The table below gives the maximum zone-centre phonon frequency without LO shift, minimum optical phonon frequency, band gap and mean nearest-neighbour distance of 6 crystals of space group P4/mmm that contain nitrogen, which I calculated with SCAN in VASP.

| crystal | max. phonon at Γ, no LO shift (cm⁻¹) | min. optical phonon at Γ (cm⁻¹) | band gap (eV) | mean nearest-neighbour distance (Å) |
|---|---|---|---|---|
| ScInN2 | 537.69 | 236.4 | 0.904 | 2.28 |
| YScN2 | 541.01 | -142.9 | 0.434 | 2.35 |
| YAlN2 | 628.39 | -346.0 | 0.845 | 2.28 |
| ScAlN2 | 660.64 | 116.3 | 1.121 | 2.15 |
| InAlN2 | 679.42 | -84.3 | 1.787 | 2.20 |
| GaAlN2 | 697.01 | 293.3 | 1.623 | 2.06 |

The band gap ranges from 0.434 eV for YScN2 to 1.787 eV for InAlN2. Where the mean nearest-neighbour distance is larger, the band gap tends to be smaller. The tendency does not hold for InAlN2 and ScAlN2. Although InAlN2 has the larger mean nearest-neighbour distance, 2.20 Å compared with 2.15 Å, its band gap of 1.787 eV is larger than the 1.121 eV of ScAlN2. Among the 3 entries that contain scandium, the band gap averages 0.820 eV. The remaining crystals average 1.418 eV. A negative frequency in the table below is an imaginary one, and it shows that the structure is not stable in this arrangement.